Listed here are 7 sheets that contain sulfur together with their minimum direct gap and interlayer binding energy, each calculated with rev-vdW-DF2 in Quantum ESPRESSO 7.5.

\begin{tabular}{lrrr}
\hline
crystal & form & minimum direct gap (eV) & binding energy of the two layers (J/m²) \\
\hline
SnSeS & turned 180°, Se over S & 1.02 & 0.157 \\
In2SeS & parallel, S over In & 1.10 & 0.250 \\
HfSeS & parallel, Se over Hf & 1.53 & 0.260 \\
Ge2Sb2S5 & parallel, S over Sb & 0.55 & 0.280 \\
SnBiSbS4 & turned 180°, S over a deeper S & 0.61 & 0.285 \\
MoSeS & turned 180°, S over a hollow & 1.01 & 0.326 \\
WS2 & parallel, S over a hollow & 1.82 & 0.347 \\
\hline
\end{tabular}

Of the crystals in the table, WS2 has the largest minimum direct gap (1.82 eV) and Ge2Sb2S5 the smallest (0.55 eV). Comparing the minimum direct gap with the interlayer binding energy across the table reveals no clear pattern. With values of 1.02 eV and 1.01 eV, SnSeS and MoSeS hardly differ in minimum direct gap. Their interlayer binding energy, however, is 0.157 J/m² and 0.326 J/m² respectively.